# Films with (010) faces: calculated work function and density of states near the Fermi level

The table below lists the work function and density of states near the Fermi level of 17 films with (010) faces, which I calculated with optB88-vdW in SIESTA 5.4.2. The geometries came from an earlier relaxation with PBE.

| crystal | crystal structure | film | work function (eV) | DOS within 0.2 eV of the Fermi level (states/eV per atom) |
|---|---|---|---|---|
| RbRu2Ge2(010) | Fddd | 8.0 Å | 3.324 | 0.7 |
| ZrP2(010) | Pnma | 3.5 Å | 4.423 | 0.4 |
| HfTiSi4(010) | Amm2 | 5.4 Å | 4.346 | 0.8 |
| NiPdGe2(010) | Pmn2_1 | 11.2 Å | 4.592 | 0.5 |
| Ni3P2Cl2(010) | C2/m | 4.7 Å | 4.855 | 0.8 |
| Ti3Al2Mo5(010) | – | 12 Å, Al at the surface | 4.361 | 1.0 |
| Ti6CN5(010) | C2/m | 13.6 Å | 2.983 | 0.4 |
| HfTiVN3(010) | Imm2 | 8.7 Å | 2.986 | 0.6 |
| ZrSiGe(010) | Fdd2 | 11.4 Å | 3.491 | 0.5 |
| TiMo(010) | – | 12 Å, Ti at the surface | 4.193 | 1.2 |
| Ti3Ni2Mo5(010) | – | 12 Å, Ni at the surface | 4.017 | 1.3 |
| Zr3CN2(010) | Immm | 6.9 Å | 2.707 | 0.3 |
| AlNi2As(010) | Pmc2_1 | 17.0 Å | 4.773 | 0.5 |
| ZrTiSi4(010) | P2_1/m | 5.4 Å | 4.261 | 0.5 |
| NiPtSi2(010) | Pmc2_1 | 17.6 Å | 4.691 | 0.4 |
| WMo(010) | Cmmm | 18.0 Å | 4.506 | 0.7 |
| ZrNbZn2(010) | Amm2 | 9.5 Å | 3.205 | 1.1 |

Of all the crystals in the table, Ni3P2Cl2(010) came out with the largest work function, 4.855 eV, while Zr3CN2(010) came out with the smallest work function, 2.707 eV. I could not see any clear link between the density of states near the Fermi level and the work function in these results. For the 3 crystals that contain nitrogen, the work function averaged 2.892 eV, compared with 4.217 eV for the remaining ones.